Change in volume per atom and density of states near the Fermi level of boron-doped crystals

Calculated quantities: change in volume per atom and density of states near the Fermi level. Set: 10 boron-doped crystals. Method: PBEsol. Program: unnamed code.

```
crystal      crystal structure                                                             defect  change in volume (%)  DOS within 0.4 eV of the Fermi level (states/eV per atom)
Ti3AlC                   Pm-3m                                          B-doped, cell of 35 atoms                   0.9                                                        0.6
Mo2C                     P-31m                                          B-doped, cell of 27 atoms                   0.6                                                        0.6
Al4CoNi3                 Im-3m                                          B-doped, cell of 32 atoms                  -2.1                                                        0.6
Nb2C                 CdI2 type  B-doped, −1% biaxial strain in the (0001) plane, cell of 27 atoms                   0.2                                                        0.5
Ti2N                  I4_1/amd                                          B-doped, cell of 30 atoms                   1.4                                                        0.5
Mo3P2C                     R32                                          B-doped, cell of 24 atoms                   0.6                                                        0.4
Nb2Si3C5                  P3m1                                          B-doped, cell of 40 atoms                   0.5                                                        0.3
Zr5Sn2C3                  R-3m                                          B-doped, cell of 30 atoms                   0.9                                                        0.3
YC2                     I4/mmm                                          B-doped, cell of 24 atoms                   0.9                                                        0.2
Si4Ge3Sn4C5                 Pm                                          B-doped, cell of 32 atoms                   0.5                                                        0.1
```

The values of change in volume per atom and density of states near the Fermi level in the table are not related in a clear way. Change in volume per atom ranges from -2.1 % for B-doped Al4CoNi3 to 1.4 % for B-doped Ti2N.